### Crystals that contain lanthanum: density and volume per atom

This table contains calculated density and volume per atom for 14 crystals that contain lanthanum. Method: r2SCAN. Program: VASP 6.6.1.

| crystal | structure | density (g/cm³) | volume per atom (Å³) |
|---|---|---|---|
| LaBi | zinc blende | 5.7 | 50.4 |
| LaAg | CsCl type | 7.4 | 27.7 |
| LaRuSi3 | I4mm | 5.9 | 18.1 |
| LaLuAs2 | P4/mmm | 7.3 | 26.5 |
| LaOF | P4/nmm | 6.0 | 16.1 |
| La2In8Rh | P4/mmm | 7.8 | 25.2 |
| LaTl | CsCl type | 9.1 | 31.5 |
| La2H3 | P-3m1 | 5.7 | 16.4 |
| LaHg2 | P6/mmm | 11.2 | 26.6 |
| LaGa3N4 | P3m1 | 6.2 | 13.6 |
| La3Sb | Cu3Au type | 7.1 | 31.4 |
| LaRh3C | Pm-3m | 10.1 | 15.2 |
| LaRu3Si2 | P6/mmm | 8.3 | 16.7 |
| NaLa | WC type | 3.7 | 36.5 |

A relation between volume per atom and density cannot be made out from these values. Density equals the mean atomic mass divided by the volume per atom. With the mass in u and the volume in Å³, the quotient is multiplied by 1.6605 to give g/cm³.

The volume per atom is largest for LaBi (50.4 Å³) and smallest for LaGa3N4 (13.6 Å³). Although LaLuAs2 and LaHg2 are close in volume per atom, at 26.5 Å³ and 26.6 Å³, they differ clearly in density, at 7.3 g/cm³ and 11.2 g/cm³.